Tabulated density of states near the Fermi level and mean nearest-neighbour distance of crystals of space group P4/mmm that contain molybdenum

Calculations with TPSS, carried out in VASP 6.6.1, provide the density of states near the Fermi level and mean nearest-neighbour distance of the 6 crystals of space group P4/mmm that contain molybdenum listed below.

```
crystal    DOS within 0.2 eV of the Fermi level (states/eV per atom)  mean nearest-neighbour distance (Å)
Ru3MoSi2                                                        0.39                               2.5254
Li5MoAs2N                                                       0.40                               2.2321
TaW2Mo3                                                         0.49                               2.7447
TaNb2Mo3                                                        0.61                               2.7837
ZrHfMo2N4                                                       0.65                               2.2123
Ti2TaMo3                                                        1.53                               2.7445
```

The density of states near the Fermi level ranges from 0.39 states/eV per atom for Ru3MoSi2 to 1.53 states/eV per atom for Ti2TaMo3. The mean nearest-neighbour distance and the density of states near the Fermi level of these crystals do not appear to be related in any clear way. The mean nearest-neighbour distance is nearly the same for TaW2Mo3 and Ti2TaMo3 (2.7447 Å and 2.7445 Å), but their densities of states near the Fermi level differ clearly, at 0.49 states/eV per atom and 1.53 states/eV per atom. Averaged over the 3 crystals that contain tantalum, the density of states near the Fermi level is 0.88 states/eV per atom. For the others, the average is 0.48 states/eV per atom.